**Table of band gap and mean nearest-neighbour distance for films with (100) faces that contain gallium**

This section collects band gap and mean nearest-neighbour distance for 13 films with (100) faces that contain gallium. All values are my own PBEsol results from the unnamed code.

```
crystal,crystal structure,film,band gap (eV),mean nearest-neighbour distance (Å)
Ga2O3(100),Pbcn,11.0 Å,2.26,1.912
GaInO3(100),C2/m,6.4 Å,1.97,1.913
Ga2In3As5(100),Imm2,4.2 Å,1.49,2.480
AlGa2In3P6(100),C2,18.0 Å,1.17,2.402
Ga5Sb3AsP(100),–,"8 Å, P at the surface",0.76,2.483
GaInAg2Se4(100),I-4,9.0 Å,0.65,2.437
Zr2Ga(100),I4/mcm,9.9 Å,0.00,2.735
Ga3Sb2N(100),I-4m2,3.9 Å,0.00,2.247
AlGa4Bi5(100),Imm2,6.7 Å,0.00,2.739
Th2Ga(100),I4/mcm,11.2 Å,0.00,3.026
YGa3Pt(100),I-4m2,8.1 Å,0.00,2.610
Ti2GaIn4(100),–,"10 Å, Ga at the surface",0.00,2.814
ZnGaCuIr(100),I-4m2,5.7 Å,0.00,2.552
```

The mean nearest-neighbour distance is largest for Th2Ga(100) and smallest for Ga2O3(100). I see a general tendency for the band gap to decrease as the mean nearest-neighbour distance increases. Ga5Sb3AsP(100) goes against this. Its mean nearest-neighbour distance is larger than that of Ga3Sb2N(100) (2.483 Å against 2.247 Å), yet its band gap is larger (0.76 eV against 0.00 eV).